Calculated values of work function, net spin moment per atom and density of states near the Fermi level for films that contain nickel

We calculate the work function, net spin moment per atom and density of states near the Fermi level of 8 films that contain nickel with PBE in CP2K 2026.2, and the table below gives the results.

```
crystal         crystal structure                     film  work function (eV)  net moment per atom (μB)  DOS within 0.2 eV of the Fermi level (states/eV per atom)
MnFeNi2(110)                 Pmmm                    4.2 Å                 4.4                      2.11                                                       0.79
Fe2Ni2Pd(100)                   –   7 Å, Pd at the surface                 4.4                      1.51                                                       1.00
Al2Fe3Ni5(110)                  –   9 Å, Al at the surface                 4.4                      0.99                                                       0.77
VNi2RuSi4(110)                  –    8 Å, V at the surface                 4.5                      0.23                                                       0.45
FeNiB2(010)                  Amm2                    7.3 Å                 4.6                      0.39                                                       0.50
FeNi3B2(110)                 Fmm2                    7.3 Å                 4.6                      0.50                                                       0.79
FeNi2Ru(101)                    –   8 Å, Ru at the surface                 5.1                      1.17                                                       1.03
Fe3Ni5Ru2(101)                  –  10 Å, Ru at the surface                 5.3                      1.27                                                       0.95
```

MnFeNi2(110) has the largest net spin moment per atom in the table, 2.11 μB, and VNi2RuSi4(110) has the smallest net spin moment per atom, 0.23 μB. Crystals with a larger net spin moment per atom mostly have a higher density of states near the Fermi level as well. The tendency does not hold for MnFeNi2(110) and FeNi2Ru(101). Although MnFeNi2(110) has the larger net spin moment per atom of the two, 2.11 μB against 1.17 μB, its density of states near the Fermi level of 0.79 states/eV per atom is lower than the 1.03 states/eV per atom of FeNi2Ru(101).